## Calculated lattice parameter a and bulk modulus for crystals of the CsCl type

The table lists 11 crystals of the CsCl type with their lattice parameter a and bulk modulus, calculated with LDA in the unnamed plane-wave code. Unlike the other columns, the mean atomic mass comes directly from the formula, not from the calculations.

```
crystal	a (Å)	bulk modulus (GPa)	mean atomic mass (u)
TlI	4.064	28	166
CuPd	2.929	207	85
RuAl	2.954	232	64
CoAl	2.795	208	43
HfOs	3.200	253	184
HfRu	3.182	226	140
YRh	3.353	132	96
NiAl	2.833	186	43
TiCo	2.903	210	53
HoRh	3.306	127	134
YIr	3.358	155	141
```

A higher mean atomic mass tends to go with a larger lattice parameter a in this table. HfOs and YRh go against this tendency: HfOs has the higher mean atomic mass (184 u against 96 u), yet its lattice parameter a, 3.200 Å, is smaller than that of YRh, 3.353 Å. Of all entries, TlI has the largest lattice parameter a (4.064 Å) and CoAl has the smallest (2.795 Å).